The table lists the band gap and electron affinity of 8 films with (110) faces that contain tellurium. We calculate all values with PBEsol in Quantum ESPRESSO.

| crystal | crystal structure | film | band gap (eV) | electron affinity (eV) |
|---|---|---|---|---|
| BaPbTe2(110) | – | 10 Å, Pb at the surface | 0.78 | 4.539 |
| Cd3Te2Se(110) | – | 14 Å, Se at the surface | 0.98 | 4.363 |
| PbTe(110) | rock salt | 11.4 Å | 0.23 | 4.322 |
| HfGeTe4(110) | Cmc2_1 | 11.5 Å | 0.56 | 4.209 |
| HgCdTe2(110) | Pmc2_1 | 8.0 Å | 0.98 | 4.114 |
| CdTe(110) | zinc blende | 13.8 Å | 1.22 | 4.007 |
| ZnTe(110) | zinc blende | 17.3 Å | 1.58 | 3.543 |
| BaTe(110) | rock salt | 12.3 Å | 1.14 | 2.708 |

The electron affinity and the band gap mostly move in opposite directions: a larger electron affinity usually comes with a smaller band gap. BaPbTe2(110) does not follow this trend. Its electron affinity is larger than that of PbTe(110) (4.539 eV against 4.322 eV), but its band gap is larger (0.78 eV against 0.23 eV). Likewise, Cd3Te2Se(110) does not follow the tendency when we compare it with HfGeTe4(110). Its electron affinity is larger, 4.363 eV against 4.209 eV, but its band gap is larger, 0.98 eV against 0.56 eV. With an electron affinity of 4.363 eV for Cd3Te2Se(110) and 4.322 eV for PbTe(110), the two crystals are almost equal in this respect, yet the band gap is 0.98 eV for Cd3Te2Se(110) and 0.23 eV for PbTe(110).